**Calculated values of mean nearest-neighbour distance, minimum direct gap and energy above the bulk across sheets that contain antimony**

The table below lists the calculated mean nearest-neighbour distance, minimum direct gap and energy above the bulk of 6 sheets that contain antimony. All values were obtained with vdW-DF-cx in SIESTA 5.4.2.

\begin{tabular}{lrrrr}
\hline
crystal & form & mean nearest-neighbour distance (Å) & minimum direct gap (eV) & energy above the bulk (J/m²) \\
\hline
SnBiSbTe4 & 2 layers & 3.10 & 0.5 & 0.40 \\
GeSnSb4Te8 & single layer & 3.03 & 0.8 & 0.41 \\
GeSb2Te3Se & single layer & 2.94 & 0.8 & 0.44 \\
GeSb2Te2Se2 & single layer & 2.88 & 0.4 & 0.39 \\
BiSbBr6 & single layer & 2.86 & 2.7 & 0.21 \\
YBi2SbS6 & single layer & 2.70 & 1.6 & 0.33 \\
\hline
\end{tabular}

The values of the energy above the bulk span from 0.21 J/m², found for BiSbBr6, to 0.44 J/m², found for GeSb2Te3Se. The energy above the bulk and the mean nearest-neighbour distance largely move together, so a higher energy above the bulk mostly comes with a larger mean nearest-neighbour distance. The trend does not hold for GeSb2Te3Se and SnBiSbTe4. Although the energy above the bulk of GeSb2Te3Se, 0.44 J/m², is higher than that of SnBiSbTe4, 0.40 J/m², its mean nearest-neighbour distance is smaller, at 2.94 Å against 3.10 Å.